# Calculated density of states near the Fermi level and substitution energy of point defects in crystals that contain nitrogen

In the table, 12 point defects in crystals that contain nitrogen appear with their density of states near the Fermi level and substitution energy. Each value was calculated with PBE in Quantum ESPRESSO.

```
crystal	crystal structure	defect	DOS within 0.4 eV of the Fermi level (states/eV per atom)	substitution energy (eV)
TiNbN2	Pmm2	Ta-doped, cell of 32 atoms	0.574	0.0
Nb8N5	Cmmm	Sb-doped, cell of 26 atoms	0.512	4.5
Ti2NbN3	P-3m1	O-doped, cell of 24 atoms	0.444	-1.6
NbMoCN	P3m1	P-doped, cell of 32 atoms	0.438	1.1
ZrHf2TiN4	P2/m	Nb-doped, cell of 32 atoms	0.382	1.2
ZrHfTiN3	P3m1	As-doped, cell of 24 atoms	0.380	5.2
WMoN2	P6_3/mmc	Ti-doped, cell of 32 atoms	0.365	-2.8
ZrHfNbN3	Imm2	C-doped, cell of 30 atoms	0.360	1.2
HfWN2	P-6m2	P-doped, cell of 36 atoms	0.352	2.3
Ti2CN	R-3m	Pb-doped, cell of 28 atoms	0.350	9.1
Hf5C2N3	R-3m	Se-doped, cell of 30 atoms	0.243	3.7
YInN2	P4/mmm	Zr-doped, cell of 32 atoms	0.079	-4.3
```

The substitution energy did not follow the density of states near the Fermi level in any clear way here. A useful comparison was that of P-doped HfWN2 with Pb-doped Ti2CN. Their densities of states near the Fermi level of 0.352 states/eV per atom and 0.350 states/eV per atom were almost equal, while their substitution energies of 2.3 eV and 9.1 eV were not. The defect energies were computed for neutral defects, with atoms exchanged with the pure elements.